Crystals that contain scandium: calculated band gap and mean nearest-neighbour distance

The following table gives calculated band gap and mean nearest-neighbour distance for 11 crystals that contain scandium. The calculations used LDA and were carried out in VASP.

```
crystal,structure,band gap (eV),mean nearest-neighbour distance (Å)
Sc2GeTe3S,Imm2,0.00,2.7185
La2ScFeSe6,P4/mmm,0.00,2.5661
ScAg3C,Pm-3m,0.00,2.3047
Y2Sc3N5,R-3m,0.00,2.2791
YSc4N5,R-3m,0.00,2.2482
Sc2GaN3,C2/m,0.43,2.1431
ScGaN2,C2/m,1.05,2.1164
LaLuSc2O6,P-3m1,2.98,2.0835
ScGaIn4N6,P3m1,0.46,2.0701
LaScAlBiO6,R3,2.93,2.0110
LaScTa2O8,C2,3.57,1.9648
```

Of the crystals listed, Sc2GeTe3S has the largest mean nearest-neighbour distance (2.7185 Å) and LaScTa2O8 has the smallest mean nearest-neighbour distance (1.9648 Å). In most rows, a larger mean nearest-neighbour distance is paired with a smaller band gap. Treat this as a tendency, not a rule. ScGaN2 and ScGaIn4N6 go against this tendency. The mean nearest-neighbour distance of ScGaN2 (2.1164 Å) is larger than that of ScGaIn4N6 (2.0701 Å), yet its band gap (1.05 eV) is larger than the band gap of ScGaIn4N6 (0.46 eV).